For 8 crystals of space group R3c that contain oxygen we have calculated the band gaps with MVS, using VASP 6.6.1, and the results are collected in the following table. The geometry of each crystal comes from an earlier relaxation with r2SCAN, which is a different method from the one used here. Unlike the other columns, the mean atomic mass is not calculated but follows from the formula alone.

```
crystal  mean atomic mass (u)  band gap (eV)
Ag3SbO4                 63.67            0.0
Ag3AsO4                 57.82            0.6
AlBiO3                  56.79            3.5
Ag3PO4                  52.32            1.1
AlInO3                  37.96            3.6
ZnGeO3                  37.20            2.9
AlGaO3                  28.94            5.2
ScAlO3                  23.99            5.4
```

Crystals with a larger band gap tend to have a lower mean atomic mass, though the rule is not without exceptions. One departure from the rule is found in AlBiO3, whose band gap of 3.5 eV is larger than the 1.1 eV of Ag3PO4, while its mean atomic mass of 56.79 u is higher than the 52.32 u of Ag3PO4. Consider the series Ag3PO4 1.1 eV, Ag3AsO4 0.6 eV, Ag3SbO4 0.0 eV. One element is replaced by the next one down its group, and each time the band gap decreases.